Calculated distance to the site's neighbours, density of states near the Fermi level and change in volume per atom of point defects in crystals that contain titanium

The table lists the distance to the site's neighbours, density of states near the Fermi level and change in volume per atom of 7 point defects in crystals that contain titanium, calculated with r2SCAN in the unnamed plane-wave code.

\begin{tabular}{lrrrrr}
\hline
crystal & crystal structure & defect & mean distance to neighbours (Å) & DOS within 0.4 eV of the Fermi level (states/eV per atom) & change in volume (\%) \\
\hline
TiNbAl6 & Cmmm & 16.7\% Sn & 2.88 & 0.2 & 5.15 \\
TiVSi4 & Amm2 & Zr-doped, cell of 36 atoms & 2.71 & 0.4 & 1.78 \\
HfTiSi4 & C2/m & 6.25\% Al & 2.69 & 0.2 & 0.42 \\
HfTi3N4 & Cmmm & 8.33\% Pb & 2.34 & 0.4 & 4.88 \\
TiC & rock salt & Mg-doped, cell of 54 atoms & 2.24 & 0.2 & 0.49 \\
Ti3C2F & P-4m2 & 25\% N & 2.17 & 0.6 & -1.28 \\
Ti2O & CdI2 type & N-doped, cell of 27 atoms & 2.10 & 0.4 & 0.19 \\
\hline
\end{tabular}

A larger distance to the site's neighbours is, as a rule, accompanied by a larger change in volume per atom. Zr-doped TiVSi4 departs from this pattern relative to HfTi3N4 with 8.33% Pb. Its distance to the site's neighbours is larger, 2.71 Å against 2.34 Å, while its change in volume per atom is smaller, 1.78 % against 4.88 %. Of all entries, TiNbAl6 with 16.7% Sn has the largest change in volume per atom (5.15 %) and Ti3C2F with 25% N the smallest (-1.28 %).